Calculated gap between filled and empty levels and maximum atomic spin moment, point defects in crystals that contain yttrium

Below are gap between filled and empty levels and maximum atomic spin moment for 11 point defects in crystals that contain yttrium. All numbers come from our own PBEsol calculations in GPAW. The structures come from an earlier relaxation with PBE, a different method from the one used here.

| crystal | crystal structure | defect | gap between filled and empty levels (eV) | max. spin moment of an atom (μB) |
|---|---|---|---|---|
| LiYS2 | R-3m | 14.3% Ti | 0.00 | 0.623 |
| LuYTa2O8 | P2 | Li interstitial, cell of 25 atoms | 0.00 | 0.343 |
| YSc4GaN6 | P2/m | Sc vacancy (site 2 of 2), cell of 23 atoms | 0.00 | 0.067 |
| YAl3O6 | C2/m | Al vacancy (6-fold site), cell of 29 atoms | 0.00 | 0.250 |
| YNbSi2O8 | I-4m2 | 25% Ga | 0.00 | 0.084 |
| LaY5O9 | Cm | 20% Sr | 0.02 | 0.198 |
| YAl3N4 | P3m1 | C-doped, cell of 32 atoms | 0.06 | 0.176 |
| YAlO3 | R3 | Li interstitial, cell of 41 atoms | 0.21 | 0.151 |
| LiYNCl | R3m | H interstitial, cell of 29 atoms | 0.30 | 0.104 |
| LaYNb2O8 | C2 | La-on-Nb antisite (site 2 of 2), cell of 24 atoms | 0.32 | 0.291 |
| Y2TaNbO8 | C2 | 12.5% N | 0.36 | 0.244 |

We split the table: 3 crystals contain niobium and average 0.23 eV for the gap between filled and empty levels, the remaining ones 0.07 eV. The gap between filled and empty levels and the maximum atomic spin moment vary here without any clear connection.